# Table: shear modulus and maximum zone-centre phonon frequency without LO shift for crystals that contain chromium

Below are 6 crystals that contain chromium with their shear modulus and maximum zone-centre phonon frequency without LO shift, as calculated in UPET with PET-OMat-S.

| crystal | shear modulus (GPa) | max. phonon at Γ, no LO shift (cm⁻¹) |
|---|---|---|
| HfNb2CrC4 (R3m) | 153.60 | 647 |
| TaCrN2 (Imm2) | 194.41 | 672 |
| ZrCrN2 (P-3m1) | 121.24 | 566 |
| Ta2CrMoP4 (P3m1) | 119.11 | 420 |
| Ta3CrMo2N6 (C2/m) | 185.83 | 621 |
| Cr3GaB4 (Pmmm) | 110.09 | 908 |

There is no clear pattern linking the shear modulus to the maximum zone-centre phonon frequency without LO shift in this table. The highest maximum zone-centre phonon frequency without LO shift in the table belongs to Cr3GaB4 (908 cm⁻¹), the lowest maximum zone-centre phonon frequency without LO shift to Ta2CrMoP4 (420 cm⁻¹). If we split the table, the 3 crystals that contain tantalum average 571 cm⁻¹ in maximum zone-centre phonon frequency without LO shift, and the remaining ones 707 cm⁻¹.